Mean nearest-neighbour distance and band gap of crystals of space group P6_3mc

For 7 crystals of space group P6_3mc, mean nearest-neighbour distance and band gap were calculated with GFN1-xTB, using tblite 0.8.0. The table gives the results. No calculation went into the mean atomic mass. It is taken from the formula.

```
crystal  mean nearest-neighbour distance (Å)  band gap (eV)  mean atomic mass (u)
B4P3N                                 1.7545           2.31                 18.77
Si2GeC3                               1.9413           2.51                 27.47
GeSiC2                                1.9418           3.02                 31.18
GeC                                   2.0038           3.02                 42.32
SiGe                                  2.4655           0.46                 50.36
Ge3C                                  2.1726           0.00                 57.48
WSeS                                  2.4541           1.52                 98.29
```

- The mean nearest-neighbour distance ranges from 1.7545 Å for B4P3N to 2.4655 Å for SiGe.
- The table shows a tendency: a larger mean nearest-neighbour distance goes mostly with a higher mean atomic mass.
- The tendency does not always hold. For SiGe, the mean nearest-neighbour distance is larger than for Ge3C (2.4655 Å against 2.1726 Å), and still its mean atomic mass is lower (50.36 u against 57.48 u).
- Compare SiGe (mean nearest-neighbour distance 2.4655 Å, mean atomic mass 50.36 u) with WSeS (mean nearest-neighbour distance 2.4541 Å, mean atomic mass 98.29 u). Close in the first, clearly apart in the second.